The table below lists the Poisson's ratio and linear thermal expansion coefficient at 300 K of 13 crystals that contain lutetium, as calculated with PBEsol in VASP 6.6.1. It should be stated that the mean atomic mass follows from the formula alone and is not a calculated quantity.

```
crystal	Poisson's ratio	mean atomic mass (u)	linear thermal expansion at 300 K (×10⁻⁶/K)
LuNbO4 (I4_1/amd)	0.3923	55	3.57
LuYV2O8 (I-4m2)	0.3354	41	3.89
LuS (rock salt)	0.3149	104	11.22
Lu2Si2O7 (C2/m)	0.3134	47	1.31
LuY3Pt4Sb4 (P-43m)	0.2934	142	9.38
LuTiH4 (P4/mmm)	0.2859	38	5.69
LuZn (CsCl type)	0.2651	120	11.84
LuMg (CsCl type)	0.2626	100	14.35
LuCo3B2 (P6/mmm)	0.2549	62	7.43
CsLuS2 (R-3m)	0.2408	93	14.15
LuNiSb (half-Heusler)	0.2396	118	10.28
Na3LuY2S6 (C2/m)	0.2300	51	17.13
Na3Lu2YS6 (C2/m)	0.2282	58	17.00
```

The table shows a tendency for the Poisson's ratio to decrease as the linear thermal expansion coefficient at 300 K increases, though not without exceptions. One departure from the trend concerns LuS and LuTiH4. With a linear thermal expansion coefficient at 300 K of 11.22 ×10⁻⁶/K, LuS lies above LuTiH4 at 5.69 ×10⁻⁶/K, but its Poisson's ratio, 0.3149, is higher than that of LuTiH4, 0.2859.